**Minimum direct gaps of crystals of three elements**

Using LDA in Quantum ESPRESSO, we obtained the minimum direct gaps of 8 crystals of three elements. The table shows them. We used structures relaxed with PBEsol. The column for mean atomic mass is derived from the formula rather than calculated.

| crystal | mean atomic mass (u) | minimum direct gap (eV) |
|---|---|---|
| BPO4 (P1) | 17.63 | 5.561 |
| CaZnF4 (Cmmm) | 30.24 | 4.819 |
| ScTaO4 (P2_1) | 48.32 | 3.130 |
| CuScO2 (R-3m) | 35.12 | 2.171 |
| Mg2Zn3O5 (R3m) | 32.47 | 1.333 |
| TaSbO4 (Cmmm) | 61.12 | 0.910 |
| IrSbTe (Pca2_1) | 147.19 | 0.755 |
| AlBAs2 (P-4m2) | 46.91 | 0.406 |

The largest minimum direct gap in the table belongs to BPO4 (5.561 eV). The smallest minimum direct gap belongs to AlBAs2 (0.406 eV). The mean atomic mass largely runs against the minimum direct gap. Crystals with a larger minimum direct gap mostly show a lower mean atomic mass.

Compare ScTaO4 with Mg2Zn3O5. The minimum direct gap of ScTaO4 is larger, at 3.130 eV against 1.333 eV. But its mean atomic mass is higher, at 48.32 u against 32.47 u. Another exception involves TaSbO4 and AlBAs2. TaSbO4 has the larger minimum direct gap, with 0.910 eV compared with 0.406 eV for AlBAs2. Even so, its mean atomic mass of 61.12 u is higher than the 46.91 u of AlBAs2.